### Calculated bulk modulus, volume per atom and shear modulus of crystals of 5 elements

The table lists the bulk modulus, volume per atom and shear modulus of 8 crystals of 5 elements. All values were calculated with PET-OMat-S in UPET.

```json
[
  {"crystal": "Fe4NiPdPt2B4", "structure": "Amm2", "bulk modulus (GPa)": 199, "volume per atom (Å³)": 10.37, "shear modulus (GPa)": 57.07},
  {"crystal": "ZrHfNbCN2", "structure": "Pmmn", "bulk modulus (GPa)": 249, "volume per atom (Å³)": 11.88, "shear modulus (GPa)": 147.58},
  {"crystal": "ZrHfTaNbO8", "structure": "Cmm2", "bulk modulus (GPa)": 203, "volume per atom (Å³)": 12.63, "shear modulus (GPa)": 77.57},
  {"crystal": "Co2NiCu8Ag4Rh", "structure": "P4mm", "bulk modulus (GPa)": 133, "volume per atom (Å³)": 13.33, "shear modulus (GPa)": 40.08},
  {"crystal": "Al3BSbAs2P", "structure": "Amm2", "bulk modulus (GPa)": 74, "volume per atom (Å³)": 21.73, "shear modulus (GPa)": 46.90},
  {"crystal": "Al2GaIn3As3P3", "structure": "P31m", "bulk modulus (GPa)": 60, "volume per atom (Å³)": 25.00, "shear modulus (GPa)": 32.31},
  {"crystal": "AlGaIn4As2P4", "structure": "C222", "bulk modulus (GPa)": 60, "volume per atom (Å³)": 25.39, "shear modulus (GPa)": 32.85},
  {"crystal": "K4Na2Al2AsP3", "structure": "Cm", "bulk modulus (GPa)": 23, "volume per atom (Å³)": 26.35, "shear modulus (GPa)": 15.72}
]
```

The volume per atom mostly runs against the bulk modulus. A higher bulk modulus usually comes with a smaller volume per atom. Not every crystal fits. ZrHfNbCN2 has the higher bulk modulus (249 GPa, against 199 GPa for Fe4NiPdPt2B4) but the larger volume per atom (11.88 Å³, against 10.37 Å³). The mean volume per atom is 24.62 Å³ for the 4 crystals that contain phosphorus and 12.05 Å³ for all others. K4Na2Al2AsP3 has the largest volume per atom in the table, 26.35 Å³. The smallest volume per atom belongs to Fe4NiPdPt2B4, at 10.37 Å³.